## Calculated longitudinal speed of sound, transverse speed of sound and mean nearest-neighbour distance for crystals of three elements

With r2SCAN in the unnamed plane-wave code, we calculate the longitudinal speed of sound, transverse speed of sound and mean nearest-neighbour distance of 9 crystals of three elements and list them below.

<table>
<tr><th>crystal</th><th>structure</th><th>longitudinal speed of sound (km/s)</th><th>transverse speed of sound (km/s)</th><th>mean nearest-neighbour distance (Å)</th></tr>
<tr><td>ZrTaV4</td><td>Pmma</td><td>4.80</td><td>1.573</td><td>2.6390</td></tr>
<tr><td>TiAlCu</td><td>I4mm</td><td>6.50</td><td>3.613</td><td>2.5936</td></tr>
<tr><td>LiIr2Si</td><td>Heusler</td><td>5.52</td><td>3.118</td><td>2.4982</td></tr>
<tr><td>NiPtAs4</td><td>P2_1/c</td><td>5.30</td><td>3.114</td><td>2.4138</td></tr>
<tr><td>Co4SiGe3</td><td>R3</td><td>6.07</td><td>3.326</td><td>2.3280</td></tr>
<tr><td>RbMnF3</td><td>cubic perovskite</td><td>5.18</td><td>2.788</td><td>2.2876</td></tr>
<tr><td>GaInN2</td><td>P3m1</td><td>6.29</td><td>3.374</td><td>1.9942</td></tr>
<tr><td>LuGaO3</td><td>R3c</td><td>5.49</td><td>2.942</td><td>1.9875</td></tr>
<tr><td>Mn2ZnO6</td><td>P-31m</td><td>6.87</td><td>3.430</td><td>1.8778</td></tr>
</table>

Crystals with a higher longitudinal speed of sound mostly have a higher transverse speed of sound as well. Compare LuGaO3 and NiPtAs4. The longitudinal speed of sound of LuGaO3 is higher, 5.49 km/s against 5.30 km/s, but its transverse speed of sound is lower: 2.942 km/s against 3.114 km/s. We find the highest transverse speed of sound for TiAlCu, at 3.613 km/s, and the lowest transverse speed of sound for ZrTaV4, at 1.573 km/s.